**Computed density of states near the Fermi level and distance to the site's neighbours for a set of point defects in crystals that contain silicon**

Using the unnamed code, we computed the density of states near the Fermi level and distance to the site's neighbours of 10 point defects in crystals that contain silicon at the PBEsol level. The results are listed in the table.

| crystal | crystal structure | defect | DOS within 0.4 eV of the Fermi level (states/eV per atom) | mean distance to neighbours (Å) |
|---|---|---|---|---|
| Pd2SiGe | Pmc2_1 | Al-doped, cell of 32 atoms | 0.263 | 2.649 |
| Si2Ge3Sn | P3m1 | In-doped, cell of 24 atoms | 0.104 | 2.568 |
| FeSi | CsCl type | Sb-doped, cell of 32 atoms | 0.661 | 2.454 |
| Y5Si3 | P6_3/mcm | Sn-doped, cell of 32 atoms | 0.684 | 3.229 |
| WSiGe | I4mm | 11.1% In | 0.239 | 2.738 |
| Ni3PtSi3Ge | Pm | 8.33% Pd | 0.299 | 2.575 |
| BaPdSiGe2 | I4mm | In-doped, cell of 25 atoms | 0.354 | 2.719 |
| HfNi2Si2 | I4/mmm | 25% Cu | 0.438 | 2.289 |
| Pt8Si5Ge3 | Cm | 6.67% As | 0.266 | 2.680 |
| PtSi | Pnma | 25% Pb | 0.303 | 2.889 |

- Across the crystals listed, the distance to the site's neighbours gives no reliable indication of the density of states near the Fermi level.
- The highest density of states near the Fermi level in the table belongs to Sn-doped Y5Si3 (0.684 states/eV per atom) and the lowest density of states near the Fermi level to In-doped Si2Ge3Sn (0.104 states/eV per atom).
- The mean density of states near the Fermi level is 0.254 states/eV per atom among the 6 crystals that contain germanium and 0.522 states/eV per atom among the remaining ones.